**Defect formation energy and density of states near the Fermi level of point defects in crystals that contain rhenium, calculated values**

Calculated values of the defect formation energy and density of states near the Fermi level are reported here for 7 point defects in crystals that contain rhenium. All calculations used PBEsol as implemented in VASP.

| crystal | crystal structure | defect | defect formation energy (eV) | DOS within 0.4 eV of the Fermi level (states/eV per atom) |
|---|---|---|---|---|
| Ru3Re | P6_3/mmc | Re-on-Ru antisite, cell of 24 atoms | −0.1 | 0.7 |
| PtRuRe2Si2 | Pmn2_1 | H interstitial, cell of 25 atoms | 0.6 | 0.5 |
| AlRe2 | I4/mmm | Al-on-Re antisite, cell of 27 atoms | 1.0 | 0.4 |
| TaReTe2S2 | Imm2 | S-on-Re antisite, cell of 24 atoms | 2.1 | 0.4 |
| ReB2 | P6_3/mmc | O interstitial, cell of 55 atoms | 2.9 | 0.2 |
| ReW2O9 | Cmmm | O vacancy (site 1 of 4), cell of 23 atoms | 3.8 | 0.3 |
| Re3WB8 | Imm2 | Re vacancy (site 1 of 2), cell of 23 atoms | 5.9 | 0.3 |

The defect formation energy ranges from −0.1 eV for the Re-on-Ru antisite in Ru3Re to 5.9 eV for the Re vacancy in Re3WB8. A higher defect formation energy is, for the most part, accompanied by a lower density of states near the Fermi level. The tendency does not hold for the Re vacancy in Re3WB8 compared with the O interstitial in ReB2. Although the defect formation energy of the Re vacancy in Re3WB8 is higher, 5.9 eV as opposed to 2.9 eV, its density of states near the Fermi level of 0.3 states/eV per atom is higher than the 0.2 states/eV per atom of the O interstitial in ReB2. The defects considered are neutral. Their energies are given for exchange of atoms with the pure elements.